The table lists the lattice parameter a and maximum atomic spin moment of 10 crystals of space group Imma, calculated with PBE+U in VASP. Mean atomic masses are given for reference and follow from the formulae.

| crystal | a (Å) | max. spin moment of an atom (μB) | mean atomic mass (u) |
|---|---|---|---|
| Na2VMnF7 | 7.53 | 4.67 | 25.9 |
| Na2Ni2F7 | 7.24 | 2.32 | 26.9 |
| FeCo3Si2O8 | 5.81 | 3.74 | 29.8 |
| Na2VCdF7 | 7.70 | 1.89 | 31.1 |
| RbCoCuF5 | 6.33 | 2.75 | 37.9 |
| VNiAg2F7 | 7.46 | 1.89 | 41.7 |
| FeNiAg2F7 | 7.53 | 4.42 | 42.1 |
| KFeAuF5 | 5.94 | 4.38 | 48.4 |
| Ba2AlFeO5 | 5.76 | 4.22 | 48.6 |
| KVW2O8 | 7.33 | 1.85 | 48.8 |

Na2VMnF7 has the largest maximum atomic spin moment (4.67 μB), while KVW2O8 has the smallest maximum atomic spin moment (1.85 μB). The data show no evident relation between the maximum atomic spin moment and the mean atomic mass. Averaged over the 4 crystals that contain iron, the maximum atomic spin moment is 4.19 μB. The remaining crystals average 2.56 μB.